# Crystals of space group P-43m: calculated band gaps

For 13 crystals of space group P-43m, the band gaps were calculated with WC, using FLEUR MaX-R8.1. The results are given in the table below. The crystal structures had been relaxed with PBEsol before these calculations. The mean atomic mass is not a result of the calculations, but follows directly from the formula.

```
crystal	band gap (eV)	mean atomic mass (u)
In3BP4	0.430	59.90
VCu3S4	1.050	46.23
MnPtSb	0.000	123.93
Si7Ge	0.289	33.65
SiSn3C4	1.628	54.03
Zn4Te3S	0.991	84.55
Be4Te3Se	1.817	62.23
Mg3HgSe4	1.303	73.67
Al3BP4	0.992	26.96
Si4Ge3C	0.000	42.78
Zr3SnC4	0.310	55.05
B4PN3	1.564	14.53
Zn4SeS3	1.761	54.58
```

Although the band gap of Zn4Te3S (0.991 eV) is close to that of Al3BP4 (0.992 eV), their mean atomic mass differs clearly: 84.55 u against 26.96 u. Within this table, the band gap and the mean atomic mass appear to be unrelated. The mean band gap is 1.627 eV for the 3 crystals that contain selenium and 0.725 eV for the others.